### Crystals of two elements, calculated net spin moment per atom, density of states near the Fermi level and degree of spin polarisation near the Fermi level

The table lists net spin moment per atom, density of states near the Fermi level and degree of spin polarisation near the Fermi level for 10 crystals of two elements, calculated with PW91 in SIESTA. Structural relaxation preceded these calculations and was done with PBEsol.

| crystal | net moment per atom (μB) | DOS within 0.2 eV of the Fermi level (states/eV per atom) | degree of spin polarisation (%) |
|---|---|---|---|
| Ni3Pd (Cmmm) | 0.573 | 1.61 | 80.22 |
| NiPt (R-3m) | 0.497 | 1.44 | 66.73 |
| Co3Cu (Pmmm) | 1.231 | 1.09 | 72.71 |
| Fe3Pt (Cu3Au type) | 2.115 | 1.03 | 59.54 |
| Co3Pd (Pmmm) | 1.389 | 0.99 | 73.36 |
| MnNi3 (Cu3Au type) | 1.188 | 0.96 | 5.92 |
| FeNi3 (Pmmn) | 1.161 | 0.84 | 62.79 |
| Mn3Sn (P6_3/mmc) | 1.294 | 0.84 | 0.90 |
| AlNi3 (Cu3Au type) | 0.188 | 0.83 | 47.39 |
| FePd3 (Cu3Au type) | 1.055 | 0.72 | 43.36 |

Fe3Pt has the largest net spin moment per atom in the table, 2.115 μB. The smallest net spin moment per atom, 0.188 μB, belongs to AlNi3. There is no evident relation between the density of states near the Fermi level and the net spin moment per atom among the crystals listed.

Of the crystals listed, 5 contain nickel. Their mean net spin moment per atom is 0.721 μB, compared with 1.417 μB for the others. Similar density of states near the Fermi level does not mean similar net spin moment per atom: Mn3Sn and AlNi3 have 0.84 states/eV per atom and 0.83 states/eV per atom, but 1.294 μB and 0.188 μB.